For 7 crystals of space group C2/c, the following table gives the mean nearest-neighbour distance, effective hole mass, band gap and density. All values were calculated with r2SCAN, using the unnamed code.

\begin{tabular}{lrrrr}
\hline
crystal & mean nearest-neighbour distance (Å) & hole mass (mₑ) & band gap (eV) & density (g/cm³) \\
\hline
Nb2O5 & 1.8573 & 3.8 & 3.053 & 5.224 \\
NaMgGaO3 & 1.9290 & 2.4 & 2.954 & 3.938 \\
Sr3Si2P4 & 2.5208 & 1.3 & 1.213 & 3.250 \\
Mg3Al2N4 & 1.9713 & 0.8 & 3.471 & 3.129 \\
YScAlN3 & 2.1330 & 0.4 & 0.961 & 4.836 \\
Sr3Si2As4 & 2.6144 & 0.4 & 1.249 & 4.210 \\
Sr3Si2Sb4 & 2.7860 & 0.3 & 0.774 & 4.527 \\
\hline
\end{tabular}

- Of all the crystals listed, Mg3Al2N4 has the largest band gap (3.471 eV) and Sr3Si2Sb4 the smallest (0.774 eV).
- As a rule, though not always, the crystals whose band gap is larger are those whose mean nearest-neighbour distance is smaller.
- The tendency has exceptions. One is Sr3Si2As4, which has a larger band gap than YScAlN3 (1.249 eV against 0.961 eV) but a mean nearest-neighbour distance of 2.6144 Å, larger than the 2.1330 Å of YScAlN3.
- Among the crystals listed, 3 contain silicon. Their band gap averages 1.079 eV, compared with 2.610 eV for the others.